**Calculated maximum shift of a host atom and outward shift of the neighbours for point defects in crystals that contain ruthenium**

This section reports calculated maximum shift of a host atom and outward shift of the neighbours for 7 point defects in crystals that contain ruthenium. All values come from LDA calculations carried out in Quantum ESPRESSO.

```
crystal     crystal structure                                                defect  max. shift of a host atom (Å)  mean outward shift of neighbours (Å)
Al2Cu3Ru3                R-3m  Cu vacancy (next to 2 Cu and 6 Ru), cell of 31 atoms                          0.225                                -0.075
LaRu2             cubic Laves                          Ru vacancy, cell of 23 atoms                          0.107                                 0.060
IrRu                  WC type                   Ir-on-Ru antisite, cell of 36 atoms                          0.013                                 0.012
Ru                        fcc                          Ru vacancy, cell of 26 atoms                          0.025                                 0.025
TiIrRu2O8                Cmm2            Ru vacancy (site 1 of 2), cell of 23 atoms                          0.201                                 0.138
Al4Ni2AgRu             P4/mmm            Ni vacancy (site 1 of 2), cell of 31 atoms                          0.085                                -0.010
TiAlRu2               Heusler                   Ti-on-Ru antisite, cell of 32 atoms                          0.085                                 0.081
```

- Of the crystals listed, the Ru vacancy in TiIrRu2O8 has the largest outward shift of the neighbours, at 0.138 Å, and the Cu vacancy in Al2Cu3Ru3 the smallest outward shift of the neighbours, at -0.075 Å.
- There is no evident trend linking the outward shift of the neighbours to the maximum shift of a host atom across these entries.
- Averaged over the 3 crystals that contain aluminium, the outward shift of the neighbours is -0.001 Å. For the remaining crystals the average is 0.059 Å.